The Fermi velocity and volume per atom given here for 16 crystals that contain platinum are calculated values, obtained with r2SCAN+rVV10 in VASP. The mean atomic mass is not a result of the calculations but follows from the chemical formula.

| crystal | structure | mean atomic mass (u) | mean Fermi velocity (×10⁵ m/s) | volume per atom (Å³) |
|---|---|---|---|---|
| PtAs2 | P-3m1 | 114.97 | 10.744 | 18.3 |
| PtRu2 | CdI2 type | 132.41 | 5.401 | 14.1 |
| ZrPt | CsCl type | 143.15 | 5.956 | 18.5 |
| PtSn2 | P-3m1 | 144.17 | 10.239 | 22.9 |
| PtSb2 | P-3m1 | 146.20 | 9.674 | 23.6 |
| ScPt3 | Cu3Au type | 157.55 | 4.081 | 15.7 |
| PtTe | R-3m | 161.34 | 8.350 | 23.1 |
| PdPt2 | I4/mmm | 165.53 | 3.469 | 15.1 |
| AgPt2 | I4/mmm | 166.01 | 3.523 | 15.8 |
| YPt3 | Cu3Au type | 168.54 | 4.327 | 17.1 |
| ZrPt3 | Cu3Au type | 169.12 | 3.953 | 16.2 |
| CdPt3 | Cu3Au type | 174.41 | 4.516 | 16.0 |
| InPt3 | Cu3Au type | 175.01 | 4.121 | 16.1 |
| Pt3Sn | Cu3Au type | 175.99 | 3.259 | 16.2 |
| AuPt | P4/mmm | 196.03 | 5.342 | 16.2 |
| PtBi2 | I4/mmm | 204.35 | 7.440 | 24.9 |

Values of Fermi velocity extend from 3.259 ×10⁵ m/s, calculated for Pt3Sn, up to 10.744 ×10⁵ m/s, calculated for PtAs2. A higher Fermi velocity is in general accompanied by a larger volume per atom. An exception is formed by PtRu2 and Pt3Sn: PtRu2 has the higher Fermi velocity (5.401 ×10⁵ m/s against 3.259 ×10⁵ m/s), yet its volume per atom is smaller (14.1 Å³ against 16.2 Å³). PtAs2 and PtBi2 constitute a further case that runs counter to the tendency. The Fermi velocity is higher for PtAs2, at 10.744 ×10⁵ m/s versus 7.440 ×10⁵ m/s, whereas the volume per atom is smaller for PtAs2 (18.3 Å³) than for PtBi2 (24.9 Å³).